Computed lattice parameter a and density of crystals of the Cu3Au type

The table lists 7 crystals of the Cu3Au type. For each one it gives the lattice parameter a and density. All values were calculated with WC in SIESTA.

```
crystal  a (Å)  density (g/cm³)
ScPd3     3.95            9.839
AgMo3     3.96           10.566
Ni3Si     3.47            8.081
Li3Cu     3.88            2.391
Ag3Bi     4.31           11.055
Al3Cu     3.90            4.043
MgAg3     4.10            8.371
```

The density ranges from 2.391 g/cm³ for Li3Cu up to 11.055 g/cm³ for Ag3Bi. Sort the crystals by density, and the lattice parameter a mostly climbs along with it. ScPd3 and MgAg3 go against the trend. The density is 9.839 g/cm³ for ScPd3 and 8.371 g/cm³ for MgAg3. But the lattice parameter a is 3.95 Å for ScPd3 and 4.10 Å for MgAg3, so it is smaller for ScPd3.